Table of maximum atomic spin moment, change in volume per atom, gap between filled and empty levels and distance to the site's neighbours for manganese-doped crystals

This table covers 7 manganese-doped crystals. For each one it gives the maximum atomic spin moment, change in volume per atom, gap between filled and empty levels and distance to the site's neighbours. We calculated these with r2SCAN, using the unnamed plane-wave code.

| crystal | crystal structure | defect | max. spin moment of an atom (μB) | change in volume (%) | gap between filled and empty levels (eV) | mean distance to neighbours (Å) |
|---|---|---|---|---|---|---|
| CaF2 | fluorite | Mn-doped, cell of 24 atoms | 4.584 | -1.91 | 5.00 | 2.2851 |
| Sc4C3 | I-43d | Mn-doped, cell of 28 atoms | 3.103 | -1.05 | 0.00 | 2.0013 |
| MgZn3O4 | Cm | Mn-doped, −2.4% biaxial strain in the (11-20) plane, cell of 32 atoms | 3.931 | 0.59 | 0.45 | 2.0200 |
| Cu2ZnSnS4 | I-4 | Mn-doped, cell of 32 atoms | 4.271 | 0.63 | 0.43 | 2.3974 |
| InGaZnO4 | R3m | Mn-doped, cell of 28 atoms | 4.201 | 0.84 | 0.12 | 2.0508 |
| MgZn4CdO6 | Cm | Mn-doped, cell of 24 atoms | 3.998 | 0.95 | 0.20 | 2.0568 |
| NiO | R-3m | Mn-doped, cell of 28 atoms | 4.229 | 1.17 | 1.55 | 2.1361 |

In most cases, a larger maximum atomic spin moment goes with a larger gap between filled and empty levels. There may be exceptions. Compare Mn-doped InGaZnO4 with Mn-doped MgZn3O4. The maximum atomic spin moment is larger for Mn-doped InGaZnO4 (4.201 μB) than for Mn-doped MgZn3O4 (3.931 μB). But the gap between filled and empty levels of Mn-doped InGaZnO4 (0.12 eV) is smaller than that of Mn-doped MgZn3O4 (0.45 eV). Of all the crystals, Mn-doped CaF2 has the largest gap between filled and empty levels (5.00 eV). Mn-doped Sc4C3 has the smallest gap between filled and empty levels (0.00 eV).